Defect formation energy and density of states near the Fermi level calculated for point defects in crystals that contain silicon

I calculated the defect formation energy and density of states near the Fermi level of 7 point defects in crystals that contain silicon with PBEsol, using Quantum ESPRESSO, and collected the results in the following table.

\begin{tabular}{lrrrr}
\hline
crystal & crystal structure & defect & defect formation energy (eV) & DOS within 0.4 eV of the Fermi level (states/eV per atom) \\
\hline
TaSiC2 & P6\_3mc & Si-on-C antisite (4-fold site), cell of 32 atoms & 2.63 & 0.349 \\
MoSi2 & I4/mmm & Si vacancy, cell of 26 atoms & 3.40 & 0.375 \\
Ta3Ni2Si & Fd-3m & Si vacancy, cell of 23 atoms & 4.04 & 0.870 \\
CoSi2 & fluorite & Si interstitial, cell of 25 atoms & 2.88 & 0.214 \\
SnGeSiC & P3m1 & Ge-on-Sn antisite, cell of 36 atoms & 0.27 & 0.103 \\
CoNi3Si8 & Pmmm & Co-on-Si antisite (next to 4 Ni), cell of 24 atoms & 0.70 & 0.370 \\
Pd4SiGe & P-6 & Ge vacancy (9-fold site), cell of 35 atoms & 2.45 & 0.336 \\
\hline
\end{tabular}

The Si vacancy in Ta3Ni2Si came out with the highest density of states near the Fermi level, 0.870 states/eV per atom, and the Ge-on-Sn antisite in SnGeSiC with the lowest density of states near the Fermi level, 0.103 states/eV per atom. When the crystals were compared, those with a higher density of states near the Fermi level mostly also had a higher defect formation energy. The Co-on-Si antisite in CoNi3Si8 and the Si interstitial in CoSi2 went against this. With 0.370 states/eV per atom, the Co-on-Si antisite in CoNi3Si8 had a higher density of states near the Fermi level than the Si interstitial in CoSi2, which had 0.214 states/eV per atom. Even so, the defect formation energy of the Co-on-Si antisite in CoNi3Si8, 0.70 eV, was lower than that of the Si interstitial in CoSi2, 2.88 eV. Although the density of states near the Fermi level of the Si vacancy in MoSi2 (0.375 states/eV per atom) was very close to that of the Co-on-Si antisite in CoNi3Si8 (0.370 states/eV per atom), the defect formation energy was clearly different: 3.40 eV for the Si vacancy in MoSi2 and 0.70 eV for the Co-on-Si antisite in CoNi3Si8.

All defects were treated as neutral. Their energies referred to atoms exchanged with the pure elements.